## Minimum optical phonon frequency and volume per atom in a set of crystals that contain sulfur

The minimum optical phonon frequency and volume per atom shown for the following 10 crystals that contain sulfur were obtained by calculation, with MACE-MPA-0+D3(BJ) as the method and MACE as the code.

| crystal | structure | min. optical phonon at Γ (cm⁻¹) | volume per atom (Å³) |
|---|---|---|---|
| Hf5SeS9 | P3m1 | 11 | 21.80 |
| As4Te3S3 | R3m | 14 | 24.63 |
| WMoTeS3 | Pmn2_1 | 18 | 19.67 |
| Bi4S3O3 | C2 | 23 | 20.06 |
| Bi2Sb2Te3S3 | C2/m | 40 | 29.51 |
| BiSbS3 | R3m | 48 | 24.77 |
| TiZnAs2S8 | C2 | 48 | 21.79 |
| Cu2Bi2SeSO2 | P4mm | 54 | 16.37 |
| Ba2SeS | P4/mmm | 58 | 34.41 |
| GaTlCu2S4 | I-4 | 66 | 20.09 |

Knowing the volume per atom of a crystal here says little about its minimum optical phonon frequency. The volume per atom is largest for Ba2SeS and smallest for Cu2Bi2SeSO2, with values of 34.41 Å³ and 16.37 Å³. The volume per atom of Hf5SeS9, 21.80 Å³, is close to the 21.79 Å³ of TiZnAs2S8. Their values of the minimum optical phonon frequency are well apart, 11 cm⁻¹ and 48 cm⁻¹.